The table below lists the Poisson's ratio, longitudinal speed of sound and lattice parameter a of 6 crystals of space group R32 that contain molybdenum, calculated with PBEsol in VASP.

| crystal | Poisson's ratio | longitudinal speed of sound (km/s) | a (Å) |
|---|---|---|---|
| Mo3PC2 | 0.2469 | 8.2 | 5.23 |
| Mo3P2C | 0.2724 | 7.7 | 5.41 |
| Al5Mo | 0.2086 | 7.7 | 4.91 |
| TaMo2N3 | 0.2669 | 7.6 | 4.99 |
| Ta2MoN3 | 0.2534 | 7.0 | 5.04 |
| W5Mo3 | 0.3153 | 5.5 | 7.10 |

Crystals with a larger lattice parameter a mostly had a higher Poisson's ratio as well, though not in every case. An exception to this was found in Mo3PC2 compared with TaMo2N3: 5.23 Å against 4.99 Å for the lattice parameter a, which is larger for Mo3PC2, but 0.2469 against 0.2669 for the Poisson's ratio, which is lower for Mo3PC2. The lattice parameter a hardly separated Al5Mo (4.91 Å) from TaMo2N3 (4.99 Å). The Poisson's ratio did: 0.2086 for Al5Mo, 0.2669 for TaMo2N3.